We calculated the volume per atom, band gap and density of 12 crystals of space group C2 with PBEsol, using VASP 6.6.1, and collected the results in this table.

\begin{tabular}{lrrr}
\hline
crystal & volume per atom (Å³) & band gap (eV) & density (g/cm³) \\
\hline
AlIn3Sb2P2 & 28.37 & 0.000 & 4.95 \\
ZrHfTi2Si6Ge2 & 15.35 & 0.000 & 6.12 \\
TiMoSi3Ge & 13.93 & 0.000 & 5.97 \\
Si3Ge3P8 & 18.75 & 0.000 & 3.48 \\
CdSi2GeO7 & 10.92 & 3.095 & 4.88 \\
LuSbAs & 23.01 & 0.000 & 8.94 \\
Al8Cu3Ru & 14.73 & 0.000 & 4.77 \\
AlIn3As2P2 & 25.32 & 0.645 & 4.78 \\
Zr2Hf3SnO2 & 17.34 & 0.000 & 10.40 \\
Mg2Cd2TeSe3 & 28.68 & 1.361 & 4.62 \\
GaIn2Sb2As & 24.56 & 0.000 & 6.96 \\
La3Y3Ta2O14 & 14.02 & 3.568 & 6.83 \\
\hline
\end{tabular}

Zr2Hf3SnO2 comes out on top for density with 10.40 g/cm³, while Si3Ge3P8 sits at the bottom with 3.48 g/cm³. Sorting by band gap doesn't bring the density into any clear order here. For the 3 crystals that contain phosphorus, the mean density comes to 4.40 g/cm³. The remaining crystals average 6.61 g/cm³.

Some of these crystals exist only on paper, and calculations of this kind can't say whether all of them can be made.